## Table of density of states near the Fermi level and work function for films that contain vanadium

The table below lists the density of states near the Fermi level and work function of 8 films that contain vanadium, calculated with vdW-DF-cx in SIESTA. Before the calculations, each structure was relaxed using PBEsol.

```
crystal         crystal structure                    film  DOS within 0.2 eV of the Fermi level (states/eV per atom)  work function (eV)
NbVS4(010)                   Cmmm                  16.6 Å                                                        0.6                5.35
VMoC2(10-10)                 R-3m                   5.2 Å                                                        0.6                4.30
VReSi2Sn2(100)                  –  8 Å, Sn at the surface                                                        0.7                4.62
TaV2MoC4(010)                C2/m                   6.0 Å                                                        0.7                4.23
VReSi2Ge2(100)                  –  8 Å, Ge at the surface                                                        0.7                4.42
VCrSe2(10-10)               P-3m1                   6.3 Å                                                        0.8                4.46
VPt3(100)                  I4/mmm                   5.8 Å                                                        1.1                4.96
VIr(110)                   P4/mmm                   5.8 Å                                                        1.2                4.62
```

Plotting the work function against the density of states near the Fermi level for these entries gives no recognizable trend. Reading down the work function column, the largest value is that of NbVS4(010), 5.35 eV, and the smallest value is that of TaV2MoC4(010), 4.23 eV.